Calculations with RPBE in SIESTA 5.4.2 gave the minimum direct gap, density and mean nearest-neighbour distance of 20 crystals of three elements, which are collected in the table.

| crystal | structure | minimum direct gap (eV) | density (g/cm³) | mean nearest-neighbour distance (Å) |
|---|---|---|---|---|
| MgCdS2 | P3m1 | 2.116 | 3.3 | 2.5234 |
| Ti3SiO8 | Cmmm | 1.525 | 4.1 | 1.8862 |
| Hf2Ti3O10 | R-3m | 1.575 | 7.1 | 2.0956 |
| ZrHfO4 | P-4m2 | 4.254 | 7.8 | 2.0787 |
| GaIn3P4 | R3m | 0.393 | 4.3 | 2.5394 |
| ZrHfO4 | Cmmm | 3.553 | 7.0 | 2.1175 |
| Hf3GeO8 | P3 | 4.662 | 3.7 | 1.8798 |
| BaTiO3 | cubic perovskite | 1.875 | 5.8 | 2.1960 |
| Mg4Se3S | R3m | 2.650 | 2.8 | 2.5868 |
| TiWO5 | Pmn2_1 | 2.095 | 5.3 | 1.8117 |
| AlCuO2 | R-3m | 2.605 | 4.8 | 1.9168 |
| Sc3InO6 | R3 | 3.671 | 4.6 | 2.0986 |
| CaTiO3 | I4/mcm | 2.199 | 3.8 | 2.0761 |
| GeSn3O8 | P3 | 1.892 | 3.3 | 1.8998 |
| SrZrO3 | I4/mcm | 3.589 | 5.2 | 2.2258 |
| AlGaO3 | R-3c | 2.668 | 5.0 | 1.8846 |
| GaAlAs2 | R3m | 0.704 | 4.2 | 2.5118 |
| ZrSiO4 | I4_1/amd | 4.581 | 4.5 | 1.7360 |
| AgBS2 | I-42d | 2.456 | 4.5 | 2.1339 |
| AlIn3N4 | Pmm2 | 0.268 | 5.9 | 2.0629 |

Among these crystals the mean nearest-neighbour distance is largest for Mg4Se3S (2.5868 Å) and smallest for ZrSiO4 (1.7360 Å). The minimum direct gap does not follow the mean nearest-neighbour distance in any evident way here. Although Ti3SiO8 and Hf3GeO8 are close in mean nearest-neighbour distance, at 1.8862 Å and 1.8798 Å, their minimum direct gap is 1.525 eV and 4.662 eV respectively.